Using GPAW with r2SCAN, I calculated the volume per atom and minimum direct gap of 10 crystals of space group P-3m1, and these are the values. The mean atomic mass is taken from the formula and is not an output of the calculations.

```
crystal     volume per atom (Å³)  minimum direct gap (eV)  mean atomic mass (u)
Si5Ge                      20.63                     1.39                 35.51
Li2InRhO4                  12.71                     0.76                 36.95
LaYAl2O6                   12.66                     4.39                 37.78
In2O3                      12.34                     1.35                 55.53
Sb2O3                      14.08                     0.95                 58.30
Cs2PtF6                    18.63                     3.28                 63.88
SrZn2As2                   22.36                     0.73                 73.64
CaCd2As2                   24.20                     0.75                 82.95
NaAu3Se2                   27.09                     1.50                128.64
SnPb2Te2Se                 32.01                     0.58                144.55
```

Crystals with a larger volume per atom mostly have a higher mean atomic mass as well. One exception is Si5Ge: its volume per atom is larger than that of In2O3 (20.63 Å³ against 12.34 Å³), yet its mean atomic mass is lower (35.51 u against 55.53 u). For the 4 crystals that contain oxygen, the volume per atom averages 12.95 Å³, while the others average 24.15 Å³.